Crystals that contain niobium: density and mean nearest-neighbour distance

For 14 crystals that contain niobium the density and mean nearest-neighbour distance were computed with r2SCAN, using the unnamed plane-wave code, and the results are listed below. The average atomic mass is just a consequence of the composition, so it is not an output of the calculations.

| crystal | structure | mean atomic mass (u) | density (g/cm³) | mean nearest-neighbour distance (Å) |
|---|---|---|---|---|
| NbAsO4 | P-1 | 38.64 | 4.7 | 1.8109 |
| TaNb2VC4 | I-4m2 | 58.22 | 9.0 | 2.1823 |
| Nb3C2 | P4/mbm | 60.55 | 8.3 | 2.3159 |
| HfNbSnO6 | Imm2 | 54.01 | 8.4 | 2.1552 |
| HfNbGe4 | F222 | 93.65 | 9.2 | 2.6675 |
| Ta2Nb3P5 | C2/m | 79.55 | 8.1 | 2.4862 |
| Ta2NbN3 | R32 | 82.80 | 12.7 | 2.2206 |
| Nb2CS | P6_3/mmc | 57.47 | 6.9 | 2.3121 |
| K2TaNbO6 | Imm2 | 44.80 | 5.8 | 2.0951 |
| TaNbSe5 | P2/m | 95.53 | 5.5 | 2.4587 |
| TaNb7N8 | P-6m2 | 58.96 | 9.2 | 2.2033 |
| Hf2NbWO8 | Pm | 63.48 | 8.7 | 2.0202 |
| NaNb2O5 | Cmmm | 36.10 | 4.9 | 2.0758 |
| TaNb2N3 | Amm2 | 68.13 | 10.4 | 2.2203 |

If you compare mean nearest-neighbour distances and mean atomic masses, the crystals with the larger mean nearest-neighbour distances mostly also have the higher mean atomic masses. Nb2CS goes against this. Its mean nearest-neighbour distance is larger than that of Hf2NbWO8 (2.3121 Å against 2.0202 Å), yet its mean atomic mass is lower (57.47 u against 63.48 u). Nb3C2 and Ta2NbN3 are another exception: Nb3C2 has the larger mean nearest-neighbour distance of the two (2.3159 Å against 2.2206 Å), yet its mean atomic mass is lower, at 60.55 u compared with 82.80 u for Ta2NbN3. These calculations do not show which of the crystals can be made in practice, and some are known only on paper.